Crystals that contain oxygen: computed density and mean nearest-neighbour distance

The table lists the density and mean nearest-neighbour distance of 16 crystals that contain oxygen, which we calculate with PBE in Quantum ESPRESSO 7.5.

```
crystal      structure  density (g/cm³)  mean nearest-neighbour distance (Å)
WO3               Pbca              6.7                                1.811
LiPtClO6          P312              5.6                                1.843
ZnCdSiGeO6          R3              5.8                                1.880
TaNbO5            I4mm              4.4                                1.915
SrCaW2O8           I-4              6.0                                1.922
CrIrO4            Cmmm              8.3                                1.931
LiTaO3            C2/m              6.3                                1.994
CrGa2O4         spinel              5.4                                2.033
KLiTi4O8         F-43m              3.6                                2.048
Sr2MgReO6        Fm-3m              6.3                                2.117
Sr2HfTiO6       P4/mmm              6.2                                2.149
Ba3CaTi4O12      Im-3m              5.4                                2.160
Ba2LaTaO6        Fm-3m              6.9                                2.259
CsTlBi2O4           C2              6.5                                2.300
Ca3MgO4          Pm-3m              3.3                                2.358
La4N2O3          P-6m2              6.3                                2.451
```

CrIrO4 has the highest density in the table (8.3 g/cm³), and Ca3MgO4 has the lowest density (3.3 g/cm³). The mean nearest-neighbour distance does not follow the density in any clear way across these crystals. The 3 crystals that contain calcium have a mean density of 4.9 g/cm³, and the others have one of 6.0 g/cm³.